Here we compare 12 crystals of two elements by their Young's modulus and elastic constant C44. All values come from calculations with PET-OMat-S in UPET 0.3.1.

| crystal | structure | Young's modulus (GPa) | C44 (GPa) |
|---|---|---|---|
| HfV | WC type | 23.11 | 16.79 |
| SrHg | CsCl type | 44.33 | 17.14 |
| ThBi | CsCl type | 58.92 | 26.35 |
| CrSn2 | P6_222 | 62.30 | 23.66 |
| Si3Sn5 | P-43m | 75.02 | 38.00 |
| In2Fe3 | R-3m | 90.67 | 30.51 |
| NbAl12 | Im-3 | 93.44 | 34.07 |
| Al2Ru | antifluorite | 95.69 | 33.90 |
| NiAg | P-3m1 | 99.90 | 28.13 |
| NiPd | WC type | 149.74 | 44.49 |
| LuAl2 | cubic Laves | 151.01 | 60.19 |
| CoNi | P4/mmm | 243.24 | 133.39 |

The Young's modulus and the elastic constant C44 tend to rise together: a higher Young's modulus usually comes with a higher elastic constant C44. The tendency does not hold for NiAg and Si3Sn5. Although NiAg has a higher Young's modulus (99.90 GPa against 75.02 GPa), its elastic constant C44 is lower than that of Si3Sn5 (28.13 GPa against 38.00 GPa). Of all entries, CoNi has the highest elastic constant C44, at 133.39 GPa, and HfV the lowest elastic constant C44, at 16.79 GPa. If we average over the 3 crystals that contain nickel, we obtain an elastic constant C44 of 68.67 GPa. The remaining crystals give 31.18 GPa.